Calculations with MACE-MPA-0+D3(BJ) in MACE 0.3.16 give the mean nearest-neighbour distance, Young's modulus and Debye temperature of the 17 crystals of space group C2 listed here. The mean atomic mass requires no calculation beyond the formula, so it is not a computed result.

```
crystal	mean nearest-neighbour distance (Å)	Young's modulus (GPa)	mean atomic mass (u)	elastic Debye temperature (K)
Y2ScCu2AgO6	1.981	90.9	46.14	347.08
SiGeSn2O8	1.747	29.6	38.84	239.43
LaScSi2O7	1.741	154.1	32.00	535.74
Zr3Hf3Si2O16	1.891	108.4	46.72	352.39
Si2GeO6	1.643	90.3	24.98	485.35
Al3As2PO12	1.666	66.4	25.21	418.04
Lu4SO5	2.191	129.1	81.19	313.96
LaYTa2O8	1.987	173.8	59.81	418.41
Cs2BiSbO4	2.292	31.3	82.57	167.66
Ge2CO6	1.558	104.5	28.14	464.62
MgZn3Hg2O6	2.033	70.3	59.80	262.98
Si2SnCO8	1.565	78.8	26.24	428.48
ZnCdP2O7	1.649	118.4	31.98	459.93
Mg2Zn3HgO6	1.997	90.5	45.11	340.99
GeC3O8	1.409	168.3	19.72	704.48
TiSi2SnO8	1.676	20.8	29.23	217.31
LuInSi2O7	1.733	172.0	41.63	493.55
```

The Debye temperature ranges from 167.66 K for Cs2BiSbO4 to 704.48 K for GeC3O8. Crystals with a higher Debye temperature tend to have a higher Young's modulus as well.

Si2GeO6 and Lu4SO5 go against this tendency. The Debye temperature of Si2GeO6 is higher (485.35 K against 313.96 K), while its Young's modulus is lower: 90.3 GPa against 129.1 GPa. LaScSi2O7 is another exception: it has the higher Debye temperature (535.74 K against 418.41 K for LaYTa2O8), yet its Young's modulus is lower, at 154.1 GPa compared with 173.8 GPa. Taking the 3 crystals that contain carbon as a group, their mean Debye temperature is 532.53 K. The remaining crystals average 360.92 K. A similar Debye temperature does not guarantee a similar Young's modulus. Al3As2PO12 (418.04 K) and LaYTa2O8 (418.41 K) are close in Debye temperature, yet their Young's modulus is 66.4 GPa and 173.8 GPa.